For 9 crystals that contain mercury, the band gaps were calculated with rSCAN using GPAW, and the results are collected in the table below. The calculations were performed on crystal structures that had first been relaxed with PBEsol. It should be kept in mind that the mean atomic mass follows from the formula and is therefore not an outcome of the calculations.

```
crystal,mean atomic mass (u),band gap (eV)
In2HgTe4 (I-4),134.38,0.937
HgTe (P3_221),164.09,0.545
Ba2HgTeO6 (Fm-3m),69.88,0.414
ZnHg3S4 (Amm2),99.42,0.392
ZnHgSe2 (P3m1),105.98,0.218
CaHg (CsCl type),120.33,0.000
HgGeB2C (Pmn2_1),61.37,0.000
Hg4Te3Se (P-43m),158.02,0.000
Hg2TeSe (P-4m2),151.94,0.000
```

Separating the 3 crystals that contain selenium from the remainder gives mean values of the band gap of 0.073 eV and 0.381 eV, respectively. There is no evident relation in this table between the mean atomic mass of a crystal and its band gap.